Using GPAW 26.7.0 at the LDA level, we computed the minimum direct gaps of 9 crystals that contain scandium. The table collects these results. The structures used here were not relaxed with the same method: they had been relaxed with r2SCAN beforehand. The mean atomic mass is included for comparison. It is taken from the formula and does not depend on the calculations.

| crystal | minimum direct gap (eV) | mean atomic mass (u) |
|---|---|---|
| ScAl3N4 (Cm) | 3.8 | 22.74 |
| Ba2ScNbO6 (P4/mmm) | 0.7 | 50.85 |
| ScIn3N4 (Pm) | 0.7 | 55.68 |
| Ca2ScTaO6 (P4/mmm) | 1.9 | 40.21 |
| Sc2AlInO6 (P-6m2) | 2.7 | 32.77 |
| ScGa3N4 (Pm) | 2.3 | 38.77 |
| ScAl2GaO6 (R3) | 4.5 | 26.46 |
| ScAg2SbS4 (P2/m) | 0.9 | 63.84 |
| ScTaPb2O6 (Fm-3m) | 2.5 | 73.63 |

In most cases, the crystal with the larger minimum direct gap has the lower mean atomic mass. Compare ScTaPb2O6 with Ba2ScNbO6. Although ScTaPb2O6 has the larger minimum direct gap of the two (2.5 eV against 0.7 eV), its mean atomic mass of 73.63 u is higher than the 50.85 u of Ba2ScNbO6. Among the crystals that contain aluminium, 3 in number, the minimum direct gap averages 3.7 eV. The other crystals average 1.5 eV.